Calculations with PBE+D3(BJ) in VASP provide the Young's modulus, mean nearest-neighbour distance and birefringence of 6 crystals of two elements, which are given in the table below.

```
crystal,Young's modulus (GPa),mean nearest-neighbour distance (Å),"birefringence, extraordinary less ordinary index"
ZnSe (zinc blende),72,2.452,0.0000
TaF5 (I4/m),44,1.912,-0.0085
CdBr2 (R-3m),24,2.798,-0.1721
CsH (CsCl type),24,3.282,0.0000
ScI3 (P-31m),22,2.876,-0.2292
MgCl2 (P-4m2),18,2.352,-0.0181
```

The mean nearest-neighbour distance does not follow the Young's modulus in any evident way here. The largest mean nearest-neighbour distance is found for CsH and the smallest for TaF5.